# Density and mean nearest-neighbour distance calculated for crystals that contain chromium

This table reports the density and mean nearest-neighbour distance of 19 crystals that contain chromium, calculated with PBEsol using VASP 6.6.1. As for the mean atomic mass, it is fixed by the formula and does not depend on the calculations.

```
crystal   structure  density (g/cm³)  mean atomic mass (u)  mean nearest-neighbour distance (Å)
Rb3CrBr6     I4/mmm            3.361                 78.78                                2.737
Li2CrO2       P-3m1            3.652                 19.57                                1.985
CrWO6          Pmma            5.053                 41.48                                1.732
MnCrO4         Cmmm            5.163                 28.49                                1.876
CrRuB8         P2/m            5.192                 23.95                                1.805
CrGe       P6_3/mmc            5.708                 62.31                                2.374
TiCrCN       P4/mmm            5.868                 31.47                                2.054
CrW2O9       P4/mmm            5.928                 46.97                                1.857
ZrTiCrC       P-6m2            5.961                 50.77                                2.322
TiCrN2         R-3m            5.994                 31.97                                2.060
V3Cr3Si2        R32            6.435                 45.62                                2.340
CrN       rock salt            6.588                 33.00                                2.026
MnCrTe2        Pmma            7.105                 90.53                                2.766
NbCrN2         R-3m            7.614                 43.23                                2.086
Cr2MoCN2       Amm2            7.710                 39.99                                2.047
CrIrO4         Cmmm            8.524                 51.37                                1.910
CrSiPb           C2            8.531                 95.76                                2.569
HfCrC2       P4/mmm           10.057                 63.63                                2.152
Ta2CrWP4       P3m1           10.471                 90.20                                2.425
```

The smallest mean nearest-neighbour distance is found for CrWO6 (1.732 Å), the largest mean nearest-neighbour distance for MnCrTe2 (2.766 Å). There is a general tendency for the mean atomic mass to be higher where the mean nearest-neighbour distance is larger.

An exception is TiCrCN: its mean nearest-neighbour distance (2.054 Å) is larger than that of CrW2O9 (1.857 Å), yet its mean atomic mass, 31.47 u, is lower than that of CrW2O9 (46.97 u). Li2CrO2 and CrWO6 provide a further exception: with 1.985 Å, the mean nearest-neighbour distance of Li2CrO2 is larger than the 1.732 Å of CrWO6, while the mean atomic mass of Li2CrO2, at 19.57 u, is lower than that of CrWO6 (41.48 u).